Volume per atom, Fermi velocity and net spin moment per atom calculated for crystals of space group Cmmm

The volume per atom, Fermi velocity and net spin moment per atom of 8 crystals of space group Cmmm, calculated at the PBEsol level with VASP, are listed in the table.

| crystal | volume per atom (Å³) | mean Fermi velocity (×10⁵ m/s) | net moment per atom (μB) |
|---|---|---|---|
| Fe3Co | 10.9 | 3.2 | 2.2 |
| Fe2CoPd | 12.1 | 3.1 | 1.9 |
| MnFe3 | 10.8 | 3.1 | 1.8 |
| Co2NiPt | 11.8 | 3.2 | 1.1 |
| Co2NiRu | 11.2 | 2.9 | 0.8 |
| Co2RhRu | 11.8 | 3.6 | 0.5 |
| Ni3Cu | 10.6 | 2.3 | 0.3 |
| Ag3Ru | 15.9 | 4.6 | 0.2 |

A clear connection between net spin moment per atom and volume per atom cannot be established from these data.